## Crystals of space group I4/mmm compared by volume per atom, density and net spin moment per atom

Here we compare 14 crystals of space group I4/mmm by their volume per atom, density and net spin moment per atom. The values are not measured but calculated, with PBEsol in VASP.

| crystal | volume per atom (Å³) | density (g/cm³) | net moment per atom (μB) |
|---|---|---|---|
| Gd2YO2 | 24.58 | 5.88 | 2.889 |
| Fe4Ni | 11.13 | 8.42 | 2.164 |
| Mn2FeCo5 | 11.03 | 8.66 | 2.120 |
| Al3Fe4 | 12.16 | 5.94 | 1.071 |
| Pr2MnN2Cl2 | 16.28 | 6.35 | 1.018 |
| La2CrO4 | 12.92 | 7.23 | 0.338 |
| Zn2Ni5Cu | 11.03 | 9.18 | 0.129 |
| CeGa2Ir2 | 17.70 | 12.46 | 0.123 |
| Ti5In2CoN2 | 13.73 | 6.72 | 0.109 |
| VBe12 | 8.21 | 2.48 | 0.027 |
| La4Ni3O10 | 11.65 | 7.48 | 0.018 |
| BaMnBiP | 26.17 | 6.86 | 0.000 |
| CrN | 8.44 | 6.49 | 0.000 |
| BaMnSn2 | 29.31 | 6.09 | 0.000 |

Knowing the volume per atom of a crystal in this table tells us little about its density. Density follows directly from two quantities: the mean atomic mass and the volume per atom. Dividing the first, in u, by the second, in Å³, and multiplying by 1.6605 yields g/cm³.